The table lists Debye temperature, elastic constant C11, elastic constant C12 and elastic constant C33 for 12 crystals that contain hafnium, calculated with PBE in VASP.

| crystal | elastic Debye temperature (K) | C11 (GPa) | C12 (GPa) | C33 (GPa) |
|---|---|---|---|---|
| ZrHfBe10 (P6/mmm) | 742.0 | 257.6 | 84.0 | 277.34 |
| HfTi2N3 (I4/mmm) | 677.5 | 503.9 | 196.2 | 512.77 |
| HfAl2GeO6 (P4/mmm) | 644.5 | 366.8 | 128.7 | 342.43 |
| HfTiN2 (P-6m2) | 582.4 | 513.4 | 147.8 | 578.88 |
| Hf3TiCN3 (P4mm) | 564.7 | 478.7 | 182.0 | 531.59 |
| HfSiCN (P4/mmm) | 532.0 | 352.6 | 72.3 | 447.17 |
| Sr2HfTiO6 (P4mm) | 511.8 | 287.2 | 101.6 | 190.64 |
| Hf2SiSnO8 (I-4m2) | 425.7 | 272.7 | 147.8 | 414.91 |
| HfGeN2 (P4/mmm) | 423.4 | 324.5 | 138.5 | 355.83 |
| Zr2HfSnO8 (P-42m) | 367.3 | 307.0 | 150.2 | 320.69 |
| HfO2 (I4_1/amd) | 342.8 | 353.7 | 100.8 | 224.71 |
| MgHfAs2 (I-42d) | 170.5 | 67.0 | 45.6 | 63.55 |

On the whole, elastic constant C11 and elastic constant C33 rise together in this table: where the elastic constant C11 is higher, the elastic constant C33 is mostly higher too. The tendency does not hold for HfO2 and Hf2SiSnO8. Although the elastic constant C11 of HfO2 is higher (353.7 GPa compared with 272.7 GPa), its elastic constant C33 of 224.71 GPa is lower than the 414.91 GPa of Hf2SiSnO8.

In elastic constant C11, the table spans from MgHfAs2, at 67.0 GPa, up to HfTiN2, at 513.4 GPa. For HfSiCN and HfO2, the elastic constant C11 is nearly equal (352.6 GPa against 353.7 GPa), whereas the elastic constant C33 differs markedly (447.17 GPa against 224.71 GPa).